This table brings together the lattice parameter c and mean nearest-neighbour distance of 9 crystals of space group I-42m that contain sulfur. The numbers come from calculations with WC in SIESTA. The column with the mean atomic mass needs no calculation, since it follows from the chemical formula.

| crystal | c (Å) | mean nearest-neighbour distance (Å) | mean atomic mass (u) |
|---|---|---|---|
| HfZnAu2S4 | 11.1334 | 2.3931 | 95.76 |
| ZnAu2SnS4 | 11.7134 | 2.4095 | 88.28 |
| ZnAu2GeS4 | 11.6929 | 2.3502 | 82.52 |
| ZnAu2SiS4 | 11.5858 | 2.2763 | 76.96 |
| Cu2HgSnS4 | 10.8726 | 2.3491 | 71.83 |
| Cu2HgGeS4 | 10.4894 | 2.3164 | 66.07 |
| TiCu2HgS4 | 10.6478 | 2.3204 | 62.97 |
| NiCu2SnS4 | 10.5697 | 2.2445 | 54.09 |
| MnCu2SnS4 | 10.7744 | 2.3214 | 53.62 |

Sorting the table by lattice parameter c shows that the mean atomic mass mostly increases along with it, in the sense that a larger lattice parameter c tends to go with a higher mean atomic mass. Compare MnCu2SnS4 with Cu2HgGeS4: the lattice parameter c is larger for MnCu2SnS4 (10.7744 Å against 10.4894 Å), while the mean atomic mass is lower (53.62 u against 66.07 u). ZnAu2SnS4 stands out with the largest lattice parameter c in the table (11.7134 Å), and Cu2HgGeS4 has the smallest lattice parameter c (10.4894 Å).